**Results for crystals of space group Pm that contain sulfur: band gaps**

For 7 crystals of space group Pm that contain sulfur I calculated the band gaps with optB88-vdW, using SIESTA. The results are in the table. Before these runs, the structures had already been relaxed with rVV10. The mean atomic mass was not a result of the calculations but followed from the formula.

\begin{tabular}{lrr}
\hline
crystal & band gap (eV) & mean atomic mass (u) \\
\hline
Ge4TeSeS2 & 0.819 & 70.2 \\
PtMoSeS3 & 0.000 & 77.7 \\
Cu2Ge2TeSe2S & 0.000 & 73.7 \\
Mn2Ge2TeSe2S & 0.000 & 71.6 \\
Sn4TeSeS2 & 0.621 & 93.2 \\
Ge2Sn2TeSe2S & 0.581 & 87.5 \\
Ge2Pb2TeSe2S & 0.467 & 109.7 \\
\hline
\end{tabular}

The mean atomic mass did not follow the band gap in any clear way here.